The table below lists the electron affinity, band gap and ionisation energy of 6 films that contain aluminium, as they were calculated with PBE+D3(BJ) in SIESTA. Relaxation of the crystal structures had been carried out earlier, with LDA.

| crystal | crystal structure | film | electron affinity (eV) | band gap (eV) | ionisation energy (eV) |
|---|---|---|---|---|---|
| AlB3As2P2(11-20) | R3m | 6.8 Å | 4.52 | 0.6 | 5.1 |
| Al3In2As3P2(11-20) | R3m | 8.1 Å | 3.99 | 1.2 | 5.2 |
| AlAs(10-10) | wurtzite | 13.8 Å | 3.70 | 1.5 | 5.2 |
| Al3GaSbAs3(010) | Cm | 4.1 Å | 3.53 | 1.7 | 5.2 |
| AlP(10-10) | wurtzite | 13.3 Å | 3.81 | 1.7 | 5.5 |
| AlGaO3(11-20) | R3c | 7.3 Å | 4.57 | 2.4 | 7.0 |

The ionisation energy and the band gap went largely together: a higher ionisation energy usually came with a larger band gap.